Transverse speed of sound, density and Young's modulus for a set of crystals of space group Pm

Listed here are transverse speed of sound, density and Young's modulus for 11 crystals of space group Pm. They were obtained from calculations with UPET 0.3.1 at the PET-MAD-S 1.6 level.

| crystal | transverse speed of sound (km/s) | density (g/cm³) | Young's modulus (GPa) |
|---|---|---|---|
| K6Au2Si5Ge3 | 1.765 | 3.5 | 28.11 |
| CuAg3Sb4S8 | 1.578 | 5.1 | 33.84 |
| ZnHg3TeSe2S | 1.457 | 7.2 | 41.49 |
| In8Sb3N5 | 1.677 | 6.2 | 47.03 |
| Ga2In2SbAs2P | 2.427 | 5.3 | 79.27 |
| Ga2In2SbP3 | 2.574 | 4.9 | 82.49 |
| LaZr3Si4 | 3.532 | 5.6 | 172.03 |
| HfNb3Si2Ge2 | 3.090 | 8.4 | 206.23 |
| Hf3TaSi3Ge | 2.808 | 10.9 | 217.00 |
| Si5PbN8 | 4.263 | 4.8 | 222.61 |
| Ti4NbRuC3N3 | 4.721 | 6.3 | 354.66 |

The transverse speed of sound and the Young's modulus broadly rise together: a higher transverse speed of sound usually comes with a higher Young's modulus. A counterexample is K6Au2Si5Ge3 against ZnHg3TeSe2S: its transverse speed of sound is higher (1.765 km/s against 1.457 km/s), but its Young's modulus of 28.11 GPa is lower than the 41.49 GPa of ZnHg3TeSe2S. A further exception is LaZr3Si4. Its transverse speed of sound is higher than that of Hf3TaSi3Ge (3.532 km/s against 2.808 km/s), yet its Young's modulus is lower (172.03 GPa against 217.00 GPa). The mean transverse speed of sound is 3.554 km/s over the 3 crystals that contain nitrogen and 2.404 km/s over all other entries.